I ran PBEsol calculations in VASP on 14 crystals of two elements to get their formation energy, volume per atom and density of states near the Fermi level. The table gives the results.

```
crystal	formation energy (eV/atom)	volume per atom (Å³)	DOS within 0.2 eV of the Fermi level (states/eV per atom)
AgW3 (Immm)	0.54	15.939	0.65
ZnBi2 (P6/mmm)	0.25	27.543	0.50
SbAs (P4/mmm)	0.17	24.350	0.47
CoCu3 (Imm2)	0.14	11.084	0.78
Al2Ga (C2/c)	0.01	16.510	0.38
NbW7 (P2/m)	-0.04	15.893	0.42
AgAu (R-3m)	-0.05	16.787	0.27
Cd7Pd (Pmm2)	-0.10	19.583	0.26
TiGe (P6_3/mmc)	-0.16	20.852	0.27
LiSb2 (Cmcm)	-0.21	23.577	0.36
In4Pd (I4_1/a)	-0.22	22.757	0.39
PtSi (CsCl type)	-0.29	14.125	0.33
CuO (P4_2/mmc)	-0.65	10.711	0.56
LuBr2 (fluorite)	-1.37	26.030	0.86
```

The density of states near the Fermi level ranges from 0.26 states/eV per atom for Cd7Pd to 0.86 states/eV per atom for LuBr2. There is no clear tendency linking the density of states near the Fermi level to the formation energy among these crystals.